The table lists the band gaps of 10 crystals of three elements, which we calculate with PW91 in SIESTA. We first relax all structures with r2SCAN and then run the calculations on them. Unlike the other columns, the mean atomic mass results from the formula alone.

| crystal | structure | mean atomic mass (u) | band gap (eV) |
|---|---|---|---|
| Ga7Sb6P | R3m | 89.3 | 0.00 |
| Mo3Si5C8 | P3m1 | 32.8 | 0.00 |
| TaNb7N8 | Pmm2 | 59.0 | 0.00 |
| ZrNb3O8 | Cmmm | 41.5 | 0.00 |
| B2PN | R3m | 16.7 | 0.46 |
| InHO2 | Pmn2_1 | 37.0 | 1.91 |
| SiGe3O8 | Pmmm | 31.2 | 2.12 |
| Mg4TeS3 | Pm | 40.1 | 2.13 |
| Al2InN3 | Cmc2_1 | 35.1 | 2.41 |
| La2Ti2O7 | Fd-3m | 44.1 | 2.89 |

The band gap does not follow the mean atomic mass in any clear way across these crystals.